Data set: distance to the site's neighbours and change in volume per atom of point defects in crystals that contain oxygen

This data set lists the distance to the site's neighbours and change in volume per atom of 8 point defects in crystals that contain oxygen, all calculated with MACE-MPA-0 in MACE.

| crystal | crystal structure | defect | mean distance to neighbours (Å) | change in volume (%) |
|---|---|---|---|---|
| SiO2 | I-42d | 25% Bi | 2.1544 | 4.35 |
| MgZnO2 | Pmc2_1 | 25% Ga | 1.9175 | 1.63 |
| BaZrO3 | cubic perovskite | In-doped, cell of 40 atoms | 2.1891 | 0.48 |
| MgZn2O3 | P6_3mc | N-doped, cell of 36 atoms | 1.9873 | 0.47 |
| GeSnO4 | Cmmm | N-doped, cell of 24 atoms | 1.9657 | 0.37 |
| HfO2 | rutile | 6.25% N | 2.0639 | 0.27 |
| SrTiO3 | cubic perovskite | Mg-doped, cell of 35 atoms | 2.7427 | -1.05 |
| WO3 | P6/mmm | Mn-doped, cell of 24 atoms | 1.9142 | -1.99 |

The distance to the site's neighbours ranges from 1.9142 Å for Mn-doped WO3 up to 2.7427 Å for Mg-doped SrTiO3. The changes in volume per atom do not follow the distances to the site's neighbours in any clear way across this set. MgZnO2 with 25% Ga and Mn-doped WO3 have nearly the same distance to the site's neighbours, 1.9175 Å and 1.9142 Å, but clearly different changes in volume per atom, 1.63 % and -1.99 %.